## Mean nearest-neighbour distance and surface energy across films with (111) faces

The table lists the mean nearest-neighbour distance and surface energy of 14 films with (111) faces, which we calculate with MACE-MPA-0 in MACE.

| crystal | crystal structure | film | mean nearest-neighbour distance (Å) | surface energy (J/m²) |
|---|---|---|---|---|
| Li2O(111) | antifluorite | 13.2 Å | 1.998 | 0.4 |
| CoSi2(111) | fluorite | 6.1 Å | 2.286 | 1.5 |
| Na2O(111) | antifluorite | 9.6 Å | 2.409 | 0.3 |
| TeS3(111) | Im-3m | 6.4 Å | 2.430 | −0.2 |
| NbCo3(111) | Cu3Au type | 4.1 Å | 2.467 | 2.2 |
| GaFe3(111) | Cu3Au type | 4.2 Å | 2.474 | 1.6 |
| Ni(111) | fcc | 8.1 Å | 2.482 | 2.6 |
| NbRu3(111) | Cu3Au type | 4.5 Å | 2.632 | 2.1 |
| Ru(111) | fcc | 10.9 Å | 2.637 | 2.3 |
| Mg2Si(111) | antifluorite | 11.0 Å | 2.705 | 0.7 |
| Rh(111) | fcc | 8.7 Å | 2.715 | 2.0 |
| Ta(111) | bcc | 12.5 Å | 2.776 | 2.7 |
| Al(111) | fcc | 11.7 Å | 2.855 | 0.8 |
| K(111) | bcc | 21.2 Å | 4.572 | 0.1 |

We find no clear connection between the surface energy and the mean nearest-neighbour distance of these crystals. The largest mean nearest-neighbour distance belongs to K(111), with 4.572 Å. At the other end, the mean nearest-neighbour distance of Li2O(111) is smallest, with 1.998 Å.